### Maximum gap near the Fermi level and change in volume per atom of point defects in crystals that contain gallium

Calculations with PBE, run in Quantum ESPRESSO, supply the maximum gap near the Fermi level and change in volume per atom of the 6 point defects in crystals that contain gallium in the table.

```json
[
  {"crystal": "ZnGa2O4", "crystal structure": "spinel", "defect": "Al-doped, cell of 28 atoms", "max. gap near the Fermi level (eV)": 2.48, "change in volume (%)": -1.17},
  {"crystal": "Ga2O3", "crystal structure": "R-3c", "defect": "12.5% Ge", "max. gap near the Fermi level (eV)": 1.79, "change in volume (%)": 2.43},
  {"crystal": "Al4GaInN6", "crystal structure": "P3m1", "defect": "Sc-doped, cell of 48 atoms", "max. gap near the Fermi level (eV)": 1.36, "change in volume (%)": 1.38},
  {"crystal": "GaN", "crystal structure": "zinc blende", "defect": "P-doped, cell of 32 atoms", "max. gap near the Fermi level (eV)": 1.17, "change in volume (%)": 3.98},
  {"crystal": "GaInN2", "crystal structure": "R-3m", "defect": "Mg-doped, cell of 28 atoms", "max. gap near the Fermi level (eV)": 0.90, "change in volume (%)": -1.45},
  {"crystal": "GaInP2", "crystal structure": "P-4m2", "defect": "Mg-doped, cell of 32 atoms", "max. gap near the Fermi level (eV)": 0.86, "change in volume (%)": -0.56}
]
```

Across the table, the maximum gap near the Fermi level and the change in volume per atom appear unrelated. P-doped GaN has the largest change in volume per atom in the table, 3.98 %, and Mg-doped GaInN2 the smallest, −1.45 %.